The following density of states near the Fermi level and substitution energy of 7 tantalum-doped crystals were calculated with GPAW 26.7.0 at the PBEsol level.

| crystal | crystal structure | defect | DOS within 0.4 eV of the Fermi level (states/eV per atom) | substitution energy (eV) |
|---|---|---|---|---|
| W4MoN5 | P-6m2 | Ta-doped, cell of 40 atoms | 0.51 | -2.15 |
| Co2Mo | I4_1/amd | Ta-doped, −1.2% biaxial strain in the (001) plane, cell of 24 atoms | 1.55 | -0.78 |
| NbCo3 | Cu3Au type | Ta-doped, cell of 32 atoms | 1.05 | -0.22 |
| WB4 | Immm | Ta-doped, +1.5% biaxial strain in the (001) plane, cell of 30 atoms | 0.14 | 0.09 |
| HfNbC2 | P4/mmm | Ta-doped, cell of 32 atoms | 0.29 | 0.53 |
| Ti2Al9W | P4/mmm | Ta-doped, cell of 24 atoms | 0.60 | 0.89 |
| NaMg4Sc | F-43m | Ta-doped, cell of 24 atoms | 0.83 | 2.81 |

The substitution energy ranges from -2.15 eV for Ta-doped W4MoN5 to 2.81 eV for Ta-doped NaMg4Sc. The substitution energy and the density of states near the Fermi level show no clear relation in this table.